For 6 crystals that contain selenium, the basal-plane lattice thermal conductivity at 300 K, elastic constant C44, transverse speed of sound and density were calculated with PET-MAD-S 1.6, using UPET, and the results are collected in the table.

| crystal | structure | basal-plane lattice thermal conductivity at 300 K (W/(m K)) | C44 (GPa) | transverse speed of sound (km/s) | density (g/cm³) |
|---|---|---|---|---|---|
| ScBSe3 | R-3c | 5 | 32 | 2.74 | 4.323 |
| MgZn2SeS2 | I-4m2 | 17 | 38 | 2.71 | 3.816 |
| Mg3Zn3Se2S4 | P3m1 | 15 | 20 | 2.64 | 3.456 |
| Zn3Cd2SeS4 | I-4m2 | 6 | 28 | 2.22 | 4.673 |
| GaAgSe2 | I-42d | 1 | 22 | 1.75 | 5.601 |
| CdSe | wurtzite | 7 | 14 | 1.71 | 5.510 |

- In the elastic constant C44 column, the top value is found for MgZn2SeS2 and the bottom value for CdSe, 38 GPa and 14 GPa respectively.
- In most pairs of crystals, the one with the higher transverse speed of sound also has the higher elastic constant C44.
- ScBSe3 and MgZn2SeS2 go against this tendency: ScBSe3 has the higher transverse speed of sound (2.74 km/s against 2.71 km/s), yet its elastic constant C44 is lower, 32 GPa against 38 GPa.

Calculations of this kind do not show whether all of these crystals can be made, and some of them exist only on paper.